We calculated the mean nearest-neighbour distance and formation energy of 10 crystals of three elements with LDA, running the calculations in the unnamed plane-wave code. The table gathers the results. Unlike the other values, the mean atomic mass is simply worked out from the formula of each crystal.

| crystal | mean nearest-neighbour distance (Å) | mean atomic mass (u) | formation energy (eV/atom) |
|---|---|---|---|
| Mn2CoRu (Pmmm) | 2.430 | 67.5 | 0.2791 |
| Ga4SbP3 (P-43m) | 2.388 | 61.7 | -0.2821 |
| YSc3O6 (R3) | 2.054 | 32.0 | -3.8847 |
| Hg6As3P (R-3m) | 2.651 | 145.9 | 0.3217 |
| MgCdTe2 (I-42d) | 2.760 | 98.0 | -0.6005 |
| Ga4Sb3P (P-43m) | 2.478 | 84.4 | -0.1512 |
| BaTiS3 (P6_3/mmc) | 2.569 | 56.3 | -1.8674 |
| ZrGe3O8 (Cmmm) | 1.900 | 36.4 | -2.3670 |
| CaZrF6 (Fm-3m) | 2.020 | 30.7 | -4.0300 |
| Mg3AlCd3 (Cm) | 2.933 | 62.4 | -0.0366 |

In this table, mean atomic mass and mean nearest-neighbour distance tend to move in the same direction, with a higher mean atomic mass in most cases pairing with a larger mean nearest-neighbour distance. Not every pair follows this rule. Mn2CoRu has a higher mean atomic mass than BaTiS3 (67.5 u against 56.3 u), yet its mean nearest-neighbour distance is smaller: 2.430 Å against 2.569 Å.

A close match in mean atomic mass does not mean a close match in mean nearest-neighbour distance. With 61.7 u and 62.4 u, Ga4SbP3 and Mg3AlCd3 are nearly equal in mean atomic mass, yet their mean nearest-neighbour distance is 2.388 Å and 2.933 Å. The largest mean nearest-neighbour distance belongs to Mg3AlCd3 (2.933 Å), the smallest to ZrGe3O8 (1.900 Å).